Calculations with PBEsol in SIESTA 5.4.2 were carried out for 10 crystals of space group P4_2/mmc, and the resulting density and mean nearest-neighbour distance are collected in the table.

| crystal | density (g/cm³) | mean nearest-neighbour distance (Å) |
|---|---|---|
| PbS | 6.261 | 2.817 |
| CuSe | 5.607 | 2.421 |
| PdS | 6.204 | 2.319 |
| CuS | 4.471 | 2.283 |
| NiS | 4.901 | 2.179 |
| AgO | 7.101 | 2.128 |
| MnO | 5.344 | 1.942 |
| CuO | 6.161 | 1.933 |
| LiO | 1.775 | 1.915 |
| NiO | 6.439 | 1.867 |

The largest mean nearest-neighbour distance in the table is found for PbS (2.817 Å), and the smallest mean nearest-neighbour distance for NiO (1.867 Å). Within this table, mean nearest-neighbour distance cannot be predicted from density in any evident way. A steady increase in mean nearest-neighbour distance is seen when one element is replaced by the next one down its group: CuO 1.933 Å, CuS 2.283 Å, CuSe 2.421 Å.